# Computed values for films that contain calcium: electron affinity, band gap and ionisation energy

This table lists the electron affinity, band gap and ionisation energy of 10 films that contain calcium. All values were calculated with PBE in CP2K. Keep in mind where the structures come from. They were relaxed earlier with PBEsol.

| crystal | crystal structure | film | electron affinity (eV) | band gap (eV) | ionisation energy (eV) |
|---|---|---|---|---|---|
| SrCaSi(010) | Pnma | 9.8 Å | 2.40 | 0.345 | 2.75 |
| CaLi4MgSi2(11-20) | R3m | 6.7 Å | 3.35 | 0.168 | 3.51 |
| CaH2(010) | Pnma | 5.3 Å | 1.02 | 3.325 | 4.35 |
| SrCaSn(010) | Pnma | 10.3 Å | 2.72 | 0.265 | 2.98 |
| Ca2SnO4(010) | Pbam | 14.5 Å | 2.30 | 2.753 | 5.05 |
| SrCa3O4(11-20) | R-3m | 8.6 Å | 1.27 | 2.026 | 3.30 |
| CaF2(001) | Pnma | 3.5 Å | 1.53 | 7.513 | 9.04 |
| CaMgO4(001) | P2_1/c | 10.3 Å | 1.24 | 3.208 | 4.45 |
| CaHfO2F2(11-20) | R3m | 7.4 Å | 1.36 | 4.253 | 5.61 |
| SrCaAl4Si4(11-20) | – | 8 Å, Sr at the surface | 3.24 | 0.355 | 3.59 |

In this set, CaF2(001) has the highest ionisation energy: 9.04 eV. SrCaSi(010) lies at the other end, with 2.75 eV. A rough rule holds in this set. A higher ionisation energy tends to come with a larger band gap. Treat it as a tendency only. Not every pair follows the trend. For CaLi4MgSi2(11-20) the ionisation energy is 3.51 eV and the band gap is 0.168 eV. For SrCaSi(010) they are 2.75 eV and 0.345 eV. So CaLi4MgSi2(11-20) has the higher ionisation energy, but its band gap is smaller. Compare two groups. Group one: the 4 crystals that contain strontium, with a mean ionisation energy of 3.15 eV. Group two: the rest, with 5.33 eV.